## Crystals of space group P3m1 that contain selenium: densities of states near the Fermi level

Here are 11 crystals of space group P3m1 that contain selenium with their densities of states near the Fermi level. These values come from rSCAN calculations run in GPAW 26.7.0. The crystal structures were relaxed beforehand with PBE+D3(BJ), not with the method used for these values. Keep in mind that the mean atomic mass comes from the formula, not from the calculations.

```
crystal	mean atomic mass (u)	DOS within 0.2 eV of the Fermi level (states/eV per atom)
YMoSe3	84.35	0.45
Re2Se3S	106.90	0.70
HfTeSe	128.35	0.14
Ti2Se3S	60.78	0.22
NbWSe2S2	83.13	0.45
SnTeSe	108.43	0.45
TaWSe2S2	97.81	0.41
ReWTeSe3	122.43	0.34
TiSeS	52.97	0.18
PtTeSe	133.88	0.30
NbWTe2Se2	114.98	0.52
```

Of all the entries, HfTeSe has the lowest density of states near the Fermi level (0.14 states/eV per atom), while Re2Se3S has the highest (0.70 states/eV per atom). In this table I can't see any clear relation between mean atomic mass and density of states near the Fermi level.

Not every crystal in this list can necessarily be made. Calculations of this kind cannot show that, and some of the entries exist only on paper.